## Calculated volume per atom and density of crystals that contain germanium

Below are 11 crystals that contain germanium with their volume per atom and density. The values come from PET-MAD-S 1.6 calculations in UPET. Unlike the other columns, the mean atomic mass comes directly from the formula.

```
crystal       structure  volume per atom (Å³)  mean atomic mass (u)  density (g/cm³)
SiGeO4             C2/m                  9.42                    27            4.840
TaNb2GeO8          Pmm2                 10.77                    47            7.292
V3GeN              Cmcm                 11.74                    48            6.773
Si4GeC3           P-43m                 12.54                    28            3.659
Zr2Si6Ge3C5        P3m1                 14.62                    39            4.466
Pd2SiGe            P2_1                 15.19                    78            8.570
BeGeTeC      I2_12_12_1                 16.76                    55            5.480
Ti2Ge              R-3m                 18.05                    56            5.162
LaIrGe3            I4mm                 19.88                   110            9.172
Ge3SeS2           P-3m1                 20.73                    60            4.818
MgGe2SnSb4           Cm                 26.37                    97            6.102
```

The extremes of volume per atom are MgGe2SnSb4 with 26.37 Å³ and SiGeO4 with 9.42 Å³. There is a general tendency for the volume per atom to increase with the mean atomic mass.

Compare TaNb2GeO8 with Si4GeC3: the mean atomic mass is 47 u and 28 u respectively, so TaNb2GeO8 has the higher mean atomic mass, yet its volume per atom is smaller (10.77 Å³ against 12.54 Å³). Splitting the table, the 4 crystals that contain silicon average 12.94 Å³ in volume per atom, while the others average 17.76 Å³.

Not every crystal here need be one that can be made, since some exist only on paper, and the calculations do not settle this.